In the table below are the volume per atom and density of 7 crystals of four elements. These values were not taken from elsewhere but calculated by us with PET-OMAD-S in UPET 0.3.1.

```
crystal            volume per atom (Å³)  density (g/cm³)
LiSiNO (Pca2_1)                    9.83              2.7
Al6SbAs4P (P3m1)                  23.39              3.6
Al7InSb7As (Cm)                   28.88              4.4
GaInBSb3 (P3m1)                   26.52              5.9
Hf2TiSiO8 (I-4m2)                 11.34              6.8
ScInHgC2 (P-4m2)                  17.43              7.3
HfTi4CN4 (R3m)                     9.85              7.4
```

As far as this table shows, the density and the volume per atom vary independently of each other. Dividing the mean atomic mass by the volume per atom gives the density of a crystal, and if these are in u and Å³ respectively, multiplying by 1.6605 yields the value in g/cm³. The mean volume per atom of the 3 crystals that contain antimony is 26.26 Å³. The crystals that remain have a mean volume per atom of 12.11 Å³.